## Crystals of space group I-42m: density and lattice parameter a

We calculate the density and lattice parameter a of 20 crystals of space group I-42m. We use GFN1-xTB and run the calculations in tblite. The table below shows the results. We list the mean atomic mass for comparison. It comes from the formula, not from the calculations.

| crystal | density (g/cm³) | mean atomic mass (u) | a (Å) |
|---|---|---|---|
| Zr3HfSe8 | 6.19 | 90.3 | 6.55 |
| Al3InP4 | 2.94 | 40.0 | 5.65 |
| Ge7Pb | 5.69 | 89.5 | 5.94 |
| In4SbAs2P | 5.44 | 95.2 | 6.16 |
| Si2GeSn5 | 5.15 | 90.3 | 6.17 |
| SiGe5Sn2 | 5.08 | 78.6 | 5.92 |
| In4SbAsP2 | 5.21 | 89.7 | 6.12 |
| In4SbAs3 | 5.64 | 100.7 | 6.20 |
| Ge7Sn | 5.18 | 78.4 | 5.86 |
| Cu2HgBr4 | 5.41 | 92.5 | 5.79 |
| Ga4As3N | 5.21 | 64.7 | 5.51 |
| Ga4As3P | 4.70 | 66.8 | 5.74 |
| Si3Ge4Sn | 4.26 | 61.7 | 5.78 |
| SiGe2C5 | 4.81 | 29.2 | 4.34 |
| Al2GaInP4 | 3.32 | 45.3 | 5.67 |
| SiGe7 | 4.63 | 67.1 | 5.77 |
| Al4As3N | 3.86 | 43.3 | 5.36 |
| HfNb3S8 | 5.35 | 59.5 | 6.05 |
| Ga4SbAs3 | 5.14 | 78.2 | 5.87 |
| In8As7P | 5.48 | 92.1 | 6.07 |

The density of Zr3HfSe8 is 6.19 g/cm³. This is the highest value here. The lowest value belongs to Al3InP4, at 2.94 g/cm³. The mean atomic mass and the density tend to rise together. A higher mean atomic mass usually goes with a higher density. An exception is SiGe5Sn2 against HfNb3S8: SiGe5Sn2 has the higher mean atomic mass of the two (78.6 u against 59.5 u), yet its density of 5.08 g/cm³ is lower than that of HfNb3S8 (5.35 g/cm³). The atoms of SiGe5Sn2 are heavier, yet SiGe5Sn2 is the less dense crystal. They take up more room: 25.68 Å³ per atom against 18.47 Å³ for HfNb3S8. Density is mean atomic mass over volume per atom, so the larger volume decides the matter. Another exception comes from Cu2HgBr4 and Ge7Pb. The mean atomic mass of Cu2HgBr4 is 92.5 u, and that of Ge7Pb is 89.5 u. So Cu2HgBr4 has the higher mean atomic mass. Still, its density of 5.41 g/cm³ is lower than the 5.69 g/cm³ of Ge7Pb. Compare the volumes per atom: 28.36 Å³ for Cu2HgBr4 and 26.08 Å³ for Ge7Pb. The extra room in Cu2HgBr4 more than offsets its heavier atoms. That is why Cu2HgBr4 is the less dense crystal. The mean density is 3.37 g/cm³ for the 3 crystals that contain aluminium and 5.21 g/cm³ for all others. Not every crystal here is known to be makeable. These calculations do not settle that, and some crystals exist only on paper.